## Calculated band gaps of crystals of space group C2/m

For 6 crystals of space group C2/m, we calculated the band gaps with vdW-DF-cx, using Quantum ESPRESSO, and collect the results in the following table. The crystal structures used here had been relaxed beforehand with r2SCAN+D3(BJ). The column with the mean atomic mass contains no calculated values. These follow from the formula of each crystal.

| crystal | band gap (eV) | mean atomic mass (u) |
|---|---|---|
| BiI | 0.70 | 167.9 |
| Bi2IBr | 0.52 | 156.2 |
| BiTe2 | 0.30 | 154.7 |
| BiBr | 0.58 | 144.4 |
| BiS2 | 0.99 | 91.0 |
| Hf2TiS6 | 0.46 | 66.4 |

No clear trend links the mean atomic mass to the band gap in this table.